**Computed volume per atom, density and formation energy for selected crystals of space group P3m1**

The values in the table were not taken from experiment but calculated with rev-vdW-DF2 in VASP 6.6.1: they gave the volume per atom, density and formation energy of 11 crystals of space group P3m1.

<table>
<tr><th>crystal</th><th>volume per atom (Å³)</th><th>density (g/cm³)</th><th>formation energy (eV/atom)</th></tr>
<tr><td>ZrMoTe3S</td><td>25.7</td><td>6.474</td><td>−0.700</td></tr>
<tr><td>Re2Te3Se</td><td>24.5</td><td>9.431</td><td>0.160</td></tr>
<tr><td>Zn2SeS</td><td>23.8</td><td>4.217</td><td>−0.543</td></tr>
<tr><td>GaInSbCl</td><td>30.0</td><td>4.737</td><td>−0.268</td></tr>
<tr><td>Ga2InB3P6</td><td>16.7</td><td>3.912</td><td>0.170</td></tr>
<tr><td>Zr2HfVTe8</td><td>28.4</td><td>6.972</td><td>−0.716</td></tr>
<tr><td>Al3In3Sb2N4</td><td>17.4</td><td>5.769</td><td>−0.589</td></tr>
<tr><td>Ge2Sb2Te5</td><td>30.2</td><td>6.267</td><td>−0.103</td></tr>
<tr><td>TiReTe2S2</td><td>22.0</td><td>6.951</td><td>−0.530</td></tr>
<tr><td>TiMoTe3S</td><td>24.3</td><td>6.368</td><td>−0.627</td></tr>
<tr><td>WGeTe2S2</td><td>22.6</td><td>7.056</td><td>−0.178</td></tr>
</table>

In this set, the volume per atom ranged from 16.7 Å³ for Ga2InB3P6 to 30.2 Å³ for Ge2Sb2Te5. We found no clear connection between volume per atom and density among these crystals.

The density of a crystal is its mean atomic mass divided by its volume per atom. With the mass in u and the volume in Å³, multiplying the ratio by 1.6605 gives the density in g/cm³. A useful comparison was that of Re2Te3Se with TiMoTe3S. Their volumes per atom of 24.5 Å³ and 24.3 Å³ were almost equal, while their densities of 9.431 g/cm³ and 6.368 g/cm³ were not.